Selenium vacancies in crystals that contain sulfur: gap between filled and empty levels and defect formation energy

The table lists gap between filled and empty levels and defect formation energy for 10 selenium vacancies in crystals that contain sulfur, calculated with PBEsol in VASP.

| crystal | crystal structure | defect | gap between filled and empty levels (eV) | defect formation energy (eV) |
|---|---|---|---|---|
| Mg3Zn3SeS5 | P3m1 | Se vacancy, cell of 47 atoms | 1.48 | 3.521 |
| Zn3SeS2 | P3m1 | Se vacancy (site 2 of 2), cell of 35 atoms | 1.39 | 3.264 |
| Mo3Te2Se3S | – | Se vacancy (site 2 of 3), sheet, cell of 26 atoms | 0.88 | 2.836 |
| Ga2SeS | – | Se vacancy, sheet, cell of 31 atoms | 1.14 | 2.736 |
| Cd3SeS2 | Cm | Se vacancy (site 2 of 2), cell of 35 atoms | 1.44 | 2.410 |
| Pb4SeS3 | R-3m | Se vacancy, cell of 31 atoms | 0.00 | 2.184 |
| GeSnSeS | R3m | Se vacancy, cell of 27 atoms | 0.00 | 2.149 |
| NbSeS | – | Se vacancy, sheet, cell of 35 atoms | 0.00 | 1.552 |
| TiSeS | – | Se vacancy, sheet, cell of 35 atoms | 0.00 | 1.518 |
| CdHgSeS | R3m | Se vacancy, cell of 27 atoms | 0.99 | 1.474 |

The highest defect formation energy in the table belongs to the Se vacancy in Mg3Zn3SeS5 (3.521 eV), the lowest to the Se vacancy in CdHgSeS (1.474 eV). The table shows a tendency for defect formation energy to follow gap between filled and empty levels. Crystals with a larger gap between filled and empty levels mostly have a higher defect formation energy. The Se vacancy in CdHgSeS and the Se vacancy in Pb4SeS3 break the pattern. Gap between filled and empty levels: 0.99 eV for the Se vacancy in CdHgSeS, 0.00 eV for the Se vacancy in Pb4SeS3. Defect formation energy: 1.474 eV for the Se vacancy in CdHgSeS, 2.184 eV for the Se vacancy in Pb4SeS3, so the defect formation energy of the Se vacancy in CdHgSeS is lower.